Listed below are 8 crystals that contain aluminium with their minimum direct gap and volume per atom. All values were computed with LDA using CP2K 2026.2.

```
crystal    structure  minimum direct gap (eV)  volume per atom (Å³)
AlIn2P3        I-4m2                     1.24                23.124
Al2SeS        P2_1/m                     1.58                22.452
AlGa2As2P       Imm2                     1.13                21.415
Al2S3          P-3m1                     1.70                17.827
Na2AlGaO4      P-3m1                     1.49                11.393
Al2Ge2O7        C2/c                     3.91                11.055
AlB3N4          Amm2                     3.41                 6.833
AlB3N4          P3m1                     5.14                 6.815
```

AlIn2P3 has the largest volume per atom in the table, 23.124 Å³. The smallest is that of AlB3N4 (P3m1), 6.815 Å³. The table shows a broad inverse relation between minimum direct gap and volume per atom: a larger minimum direct gap usually accompanies a smaller volume per atom. A deviation: AlIn2P3 has minimum direct gap 1.24 eV and volume per atom 23.124 Å³, while AlGa2As2P has minimum direct gap 1.13 eV and volume per atom 21.415 Å³. Although the minimum direct gap of AlIn2P3 is larger, its volume per atom is larger.